**Crystals of 5 elements: band gaps**

The band gaps listed here for 6 crystals of 5 elements are calculated values. We obtained them with SCAN in GPAW 26.7.0. All crystal structures were first relaxed with PBE, and the calculations were then done on those structures. The column with the mean atomic mass was not calculated. It is simply worked out from the chemical formula.

```
crystal       structure  band gap (eV)  mean atomic mass (u)
Ga2In2SbAsP2       Pmm2          0.000                 78.46
NbVW2Si4Ge4        Pmmm          0.000                 76.20
Al5GaInAs6P          Cm          1.529                 57.14
ScAlGaInO6           R3          3.505                 35.25
LiLaHf3PbO9        P3m1          4.062                 68.83
Na2LiC3N3O3          Cm          4.917                 14.91
```

The 3 crystals that contain oxygen have a mean band gap of 4.161 eV. The others have a mean of 0.510 eV. The band gap and the mean atomic mass mostly move in opposite directions: a larger band gap usually comes with a lower mean atomic mass. Compare LiLaHf3PbO9 with Al5GaInAs6P. Although LiLaHf3PbO9 has the larger band gap (4.062 eV, against 1.529 eV), its mean atomic mass of 68.83 u is higher than the 57.14 u of Al5GaInAs6P.